None of the values below were measured. The band gaps of these 8 crystals that contain sulfur were calculated with LDA in GPAW 26.7.0 with local orbitals. The structures themselves come from an earlier relaxation with rev-vdW-DF2. The column for mean atomic mass is the exception here: it is read off the formula, not computed.

```
crystal           mean atomic mass (u)  band gap (eV)
WMo2SnS8 (P-6m2)                    63          0.000
Ge5Sn3Se5S3 (Pm)                    76          0.603
HfWMo2S8 (P-6m2)                    68          0.000
ZnCdSeS (P-6m2)                     72          0.954
Ge2Sn2TeS3 (Pm)                     76          0.368
TiW2SnS8 (P-6m2)                    66          0.000
Mn2TeSeS2 (Pm)                      63          0.000
Bi4Te4SO (P2/m)                    139          0.170
```

By and large, the larger the band gap, the higher the mean atomic mass. Not every pair fits. With a band gap of 0.954 eV, ZnCdSeS is ahead of Bi4Te4SO at 0.170 eV, but its mean atomic mass of 72 u is lower than the 139 u of Bi4Te4SO. Split the table in two. The 3 crystals that contain tungsten average 0.000 eV in band gap, the remainder 0.419 eV.